Here we compare 18 crystals that contain silicon. For each one the table gives the transverse speed of sound and density. The values come from PBEsol calculations in the unnamed code.

```
crystal            transverse speed of sound (km/s)  density (g/cm³)
Pt6SiGe2 (P-62m)                              1.662           16.645
ThPt2Si2 (Fmmm)                               2.090           12.809
ThLaPt4Si4 (Cmmm)                             2.003           11.838
Pd6SiGe2 (P-62m)                              2.295           10.395
TiTaW2Si4 (Pmm2)                              3.019            9.923
TaSi2 (Fddd)                                  3.639            9.138
TiTaMo2Si4 (Pmm2)                             3.493            7.482
TiTaSi4 (P2/c)                                4.380            6.724
TiTaSi4 (F222)                                4.408            6.720
Ti3TaSi4 (Pmm2)                               3.892            6.121
Ti6SiGe2 (P-62m)                              3.905            5.416
ZnSiSb2 (I-42d)                               2.492            5.171
Ti3MoSi4 (Pmm2)                               3.970            5.042
Si3Sn3N8 (Cc)                                 3.670            4.902
Zn2Si2SbAs3 (C2)                              2.877            4.891
Si3GeSn2N8 (Cc)                               4.152            4.724
MoSi3C4 (P3m1)                                5.724            4.346
TiSi2 (Fddd)                                  5.367            4.177
```

Crystals with a higher transverse speed of sound mostly have a lower density. An exception is TiTaSi4 (P2/c) against Zn2Si2SbAs3: TiTaSi4 (P2/c) has the higher transverse speed of sound of the two (4.380 km/s against 2.877 km/s), yet its density of 6.724 g/cm³ is higher than that of Zn2Si2SbAs3 (4.891 g/cm³). At the top of the density scale stands Pt6SiGe2, with 16.645 g/cm³. At the bottom stands TiSi2, with 4.177 g/cm³. The mean density is 13.764 g/cm³ for the 3 crystals that contain platinum and 6.345 g/cm³ for all others.